The table below lists effective electron mass, Young's modulus, transverse speed of sound and longitudinal speed of sound for 6 crystals that contain boron. All values were calculated with r2SCAN in the unnamed code.

| crystal | structure | electron mass (mₑ) | Young's modulus (GPa) | transverse speed of sound (km/s) | longitudinal speed of sound (km/s) |
|---|---|---|---|---|---|
| GaAg2BTeSe3 | P1 | 0.13 | 49 | 1.8 | 3.6 |
| GaAg2BSe4 | I-4 | 0.13 | 41 | 1.6 | 3.9 |
| AlB2SbP2 | P3m1 | 0.36 | 193 | 4.6 | 7.5 |
| GaBO3 | R-3c | 0.57 | 297 | 4.8 | 8.6 |
| B4PN3 | P-43m | 0.35 | 627 | 9.1 | 14.1 |
| B6PN5 | Cm | 0.44 | 692 | 9.5 | 14.7 |

Crystals with a higher Young's modulus tend to have a larger effective electron mass as well. B4PN3 and AlB2SbP2 go against this trend: B4PN3 has the higher Young's modulus of the two (627 GPa against 193 GPa), yet its effective electron mass is smaller (0.35 mₑ against 0.36 mₑ).